Crystals of space group Fmm2: calculated Debye temperature, Poisson's ratio and mean nearest-neighbour distance

For 9 crystals of space group Fmm2 we collect here the Debye temperature, Poisson's ratio and mean nearest-neighbour distance, obtained from calculations with PBEsol in the unnamed plane-wave code.

```
crystal      elastic Debye temperature (K)  Poisson's ratio  mean nearest-neighbour distance (Å)
Nb4CN3                              742.89           0.2417                               2.2126
Co2Sn3Pb                            287.46           0.2881                               2.7108
In2Ag2Te3Se                         162.23           0.3643                               2.6632
Si3Sn                               366.28           0.2819                               2.4141
SiGe4Sn3C8                          625.88           0.2052                               1.9920
TiTa3Si2                            445.49           0.2412                               2.5762
Th3LaZn2                            185.09           0.3175                               3.0053
HfTa3Si2                            408.42           0.2388                               2.6123
ZrTa3Si2                            428.02           0.2401                               2.6203
```

Of the crystals in the table, Th3LaZn2 has the largest mean nearest-neighbour distance, at 3.0053 Å, and SiGe4Sn3C8 the smallest, at 1.9920 Å. Crystals with a larger mean nearest-neighbour distance mostly show a lower Debye temperature, even if a few do not follow this pattern. The tendency breaks down for ZrTa3Si2 and Si3Sn: ZrTa3Si2 has the larger mean nearest-neighbour distance of the two (2.6203 Å against 2.4141 Å), yet its Debye temperature (428.02 K) is higher than that of Si3Sn (366.28 K). No simple group trend appears in TiTa3Si2 2.5762 Å, ZrTa3Si2 2.6203 Å, HfTa3Si2 2.6123 Å: as one element moves down its group, the mean nearest-neighbour distance does not change monotonically.